**Computed density, volume per atom and density of states near the Fermi level for a set of crystals of three elements**

For 11 crystals of three elements, the density, volume per atom and density of states near the Fermi level were calculated with LDA. The program used was CP2K. The table below shows the results.

\begin{tabular}{lrrrr}
\hline
crystal & structure & density (g/cm³) & volume per atom (Å³) & DOS within 0.2 eV of the Fermi level (states/eV per atom) \\
\hline
MgSiP2 & R-3m & 2.92 & 16.3 & 0.38 \\
Zn2PCl & P-6m2 & 4.24 & 19.3 & 0.15 \\
TiMoS4 & P2/m & 4.34 & 17.3 & 0.52 \\
CoSBr & Pmmn & 5.12 & 18.5 & 0.27 \\
GaBSb2 & P3m1 & 6.03 & 22.3 & 0.09 \\
AlIn3As4 & Pmmm & 6.46 & 21.6 & 0.36 \\
ZrCrN2 & P4/mmm & 6.92 & 10.3 & 0.34 \\
Al2CoAg & P4/mmm & 6.93 & 13.2 & 0.36 \\
CaHg2P2 & I4/mmm & 7.84 & 21.3 & 0.35 \\
GaBiN2 & P-4m2 & 8.29 & 15.4 & 0.28 \\
HgCdTe2 & R-3m & 8.83 & 26.7 & 0.52 \\
\hline
\end{tabular}

There is no clear trend linking the density to the density of states near the Fermi level in this set of crystals.